Results for crystals of two elements: minimum direct gaps

For 7 crystals of two elements we compute the minimum direct gaps with HSEsol in the unnamed code. The table gives the values. A relaxation with r2SCAN precedes these calculations and fixes the structures. The mean atomic mass does not come from the calculations. It follows from the formula.

| crystal | structure | minimum direct gap (eV) | mean atomic mass (u) |
|---|---|---|---|
| Nb2O5 | P2/m | 3.7 | 38 |
| Ta2O5 | I4/mmm | 3.0 | 63 |
| Si3N4 | Fd-3m | 4.7 | 20 |
| SnS2 | Fd-3m | 2.1 | 61 |
| ZrO2 | Pnma | 4.4 | 41 |
| Nb2O5 | Pbam | 4.0 | 38 |
| Si2Ge | C2/m | 1.1 | 43 |

Si3N4 gives the largest minimum direct gap, 4.7 eV. At the other end, Si2Ge gives 1.1 eV. The table shows a tendency for the minimum direct gap to decrease as the mean atomic mass increases.

A case that does not fit is the comparison of Ta2O5 (mean atomic mass 63 u, minimum direct gap 3.0 eV) with Si2Ge (mean atomic mass 43 u, minimum direct gap 1.1 eV), where the higher mean atomic mass is accompanied by a larger minimum direct gap. The 4 crystals that contain oxygen have a mean minimum direct gap of 3.8 eV, and the others have one of 2.6 eV.